**Density of states near the Fermi level, mean nearest-neighbour distance and formation energy of crystals of space group R-3m that contain copper**

Calculated with PBEsol in GPAW 26.7.0: density of states near the Fermi level, mean nearest-neighbour distance and formation energy for 16 crystals of space group R-3m that contain copper.

| crystal | DOS within 0.2 eV of the Fermi level (states/eV per atom) | mean nearest-neighbour distance (Å) | formation energy (eV/atom) |
|---|---|---|---|
| ZrCuH6 | 0.2 | 1.852 | −0.05 |
| InCu3O2 | 0.1 | 1.947 | −0.40 |
| Cu6AsP3 | 0.6 | 2.307 | 0.11 |
| Al2Cu5Rh | 0.3 | 2.465 | −0.24 |
| Al2Cu5Ag | 0.3 | 2.489 | −0.13 |
| ZnCu | 0.3 | 2.571 | −0.07 |
| LiCu | 0.3 | 2.577 | 0.03 |
| SrGaCu2 | 0.5 | 2.602 | −0.25 |
| In2FeCu4Mo | 0.9 | 2.609 | 0.26 |
| CuIr | 1.2 | 2.617 | 0.12 |
| In2FeCu4W | 0.8 | 2.621 | 0.34 |
| CuW | 0.6 | 2.678 | 0.42 |
| CuPTe2 | 0.4 | 2.735 | 0.08 |
| TaCu | 0.8 | 2.764 | 0.27 |
| K4CuP2 | 0.6 | 2.804 | −0.26 |
| InCuI4 | 1.0 | 2.894 | −0.26 |

On the whole, mean nearest-neighbour distance follows density of states near the Fermi level: the higher the density of states near the Fermi level, the larger the mean nearest-neighbour distance, with exceptions. One exception: the density of states near the Fermi level of CuIr is higher than that of K4CuP2, 1.2 states/eV per atom against 0.6 states/eV per atom, yet its mean nearest-neighbour distance, 2.617 Å, is smaller than 2.804 Å.